# Lattice parameter a, density of states near the Fermi level and band gap in crystals with the zinc-blende structure

The following table contains calculated lattice parameter a, density of states near the Fermi level and band gap for 7 crystals with the zinc-blende structure. The calculations used r2SCAN as implemented in the unnamed plane-wave code.

| crystal | a (Å) | DOS within 0.2 eV of the Fermi level (states/eV per atom) | band gap (eV) |
|---|---|---|---|
| InGe | 6.1460 | 0.7 | 0.0 |
| TaN | 4.7333 | 0.6 | 0.0 |
| GaSe | 6.1050 | 0.8 | 0.0 |
| MoN | 4.6289 | 1.1 | 0.0 |
| GePb | 6.3484 | 0.1 | 0.0 |
| TlBi | 6.9035 | 0.2 | 0.0 |
| NiN | 4.2789 | 0.9 | 0.0 |

Where the lattice parameter a is larger, the density of states near the Fermi level is mostly lower. Contrary to this tendency, the density of states near the Fermi level of InGe (0.7 states/eV per atom) is higher than that of TaN (0.6 states/eV per atom), even though the lattice parameter a of InGe (6.1460 Å) is larger than that of TaN (4.7333 Å). For the 3 crystals that contain nitrogen, the lattice parameter a averages 4.5470 Å. The remaining crystals average 6.3757 Å.